# Net spin moments per atom for a set of crystals of space group Cmmm

For 10 crystals of space group Cmmm, the net spin moments per atom were calculated with r2SCAN using VASP 6.6.1. The values are given below. The structures used were not relaxed with the present method but had been relaxed earlier with PBE+U. Unlike the other columns, the mean atomic mass is taken from the formula rather than from the calculations.

```
crystal,net moment per atom (μB),mean atomic mass (u)
Ba2Y2Mn4O11,0.842,44.64
Li5MnF8,0.286,17.26
MgCo5F12,0.166,30.39
CoPt2IrO6,0.343,73.73
La4FeCoO8,0.138,57.03
Sr4VMnO8,0.000,41.74
Mn5AgF12,1.334,33.92
Sr4TaCrO8,0.000,50.82
Fe5AgF12,0.253,34.17
Sr2Lu2Mn4O11,0.842,48.47
```

The net spin moment per atom of Mn5AgF12 (1.334 μB) and that of Fe5AgF12 (0.253 μB) differ clearly, even though their mean atomic mass is almost the same (33.92 u and 34.17 u). When mean atomic mass is compared with net spin moment per atom, no clear pattern is found for these crystals. Of the crystals listed, 5 contain manganese. Their mean net spin moment per atom is 0.661 μB, against 0.180 μB for the remainder.